Each of the 12 crystals that contain sulfur in the table was calculated with PBEsol in CP2K 2026.2, and the columns give the mean nearest-neighbour distance and density that came out.

| crystal | structure | mean nearest-neighbour distance (Å) | density (g/cm³) |
|---|---|---|---|
| CsCSN | Pnma | 1.8033 | 3.01 |
| TaSbS5 | I4mm | 2.3607 | 3.36 |
| AlCuS2 | I-42d | 2.2778 | 3.52 |
| KNbSO2 | P4mm | 2.1906 | 3.56 |
| ZnCdSi2S6 | R3 | 2.2879 | 3.81 |
| La2S3 | P-3m1 | 2.8620 | 4.77 |
| TiSn3TeSe3S4 | Cm | 2.5811 | 4.91 |
| ZnCd3Se2S2 | Cmm2 | 2.4580 | 5.10 |
| MgHg3S4 | Pm | 2.5203 | 6.22 |
| SnPb2S3 | P-3m1 | 2.9585 | 6.65 |
| Pb2TeS | P4/mmm | 3.1486 | 7.63 |
| Hg5Se2S3 | R3m | 2.5912 | 7.65 |

The density and the mean nearest-neighbour distance broadly move together here. Where the density is higher, the mean nearest-neighbour distance is mostly larger too. Compare MgHg3S4 with La2S3. Although MgHg3S4 has a higher density (6.22 g/cm³ versus 4.77 g/cm³), its mean nearest-neighbour distance is smaller (2.5203 Å versus 2.8620 Å). The largest mean nearest-neighbour distance belongs to Pb2TeS (3.1486 Å), the smallest mean nearest-neighbour distance to CsCSN (1.8033 Å).